Computed maximum gap near the Fermi level and substitution energy of selected tin-doped crystals

Listed here are the maximum gap near the Fermi level and substitution energy of 12 tin-doped crystals, as obtained from PBEsol calculations run in GPAW.

```
crystal     crystal structure                                                                defect  max. gap near the Fermi level (eV)  substitution energy (eV)
AlAs              zinc blende                                            Sn-doped, cell of 32 atoms                                0.88                     2.287
AlP                  wurtzite                                            Sn-doped, cell of 36 atoms                                1.43                     1.862
In2Ge2O7                Fd-3m                                            Sn-doped, cell of 44 atoms                                0.93                     1.064
Al2SbAs                  C222                                            Sn-doped, cell of 24 atoms                                0.54                     1.173
Al2AsP                    R3m  Sn-doped, +1.2% biaxial strain in the (0001) plane, cell of 28 atoms                                0.87                     2.485
AlGa2As3                 Imm2  Sn-doped, +0.75% biaxial strain in the (001) plane, cell of 30 atoms                                0.60                     1.662
GaAlAs2                  P3m1  Sn-doped, −0.8% biaxial strain in the (0001) plane, cell of 36 atoms                                0.69                     1.650
LaPtSb           half-Heusler                                            Sn-doped, cell of 24 atoms                                0.35                     0.651
TaCu2AgSe4              P-42m                                            Sn-doped, cell of 32 atoms                                1.19                     3.463
Al3In3AsP5               P3m1                                            Sn-doped, cell of 48 atoms                                0.61                     0.912
BPO4                      I-4                                            Sn-doped, cell of 30 atoms                                4.46                     5.812
LiAlS2                   P3m1                                            Sn-doped, cell of 36 atoms                                0.87                     2.121
```

The highest substitution energy in the table belongs to Sn-doped BPO4, at 5.812 eV. The lowest belongs to Sn-doped LaPtSb, at 0.651 eV. On the whole, a higher substitution energy goes together with a larger maximum gap near the Fermi level in this table. One exception is Sn-doped Al2AsP. Its substitution energy is higher than that of Sn-doped AlP (2.485 eV against 1.862 eV), and still its maximum gap near the Fermi level, at 0.87 eV, is smaller than that of Sn-doped AlP, at 1.43 eV. Sn-doped AlGa2As3 and Sn-doped In2Ge2O7 form a further exception. Of the two, Sn-doped AlGa2As3 has the higher substitution energy, 1.662 eV versus 1.064 eV for Sn-doped In2Ge2O7. Its maximum gap near the Fermi level, however, is smaller: 0.60 eV for Sn-doped AlGa2As3 and 0.93 eV for Sn-doped In2Ge2O7.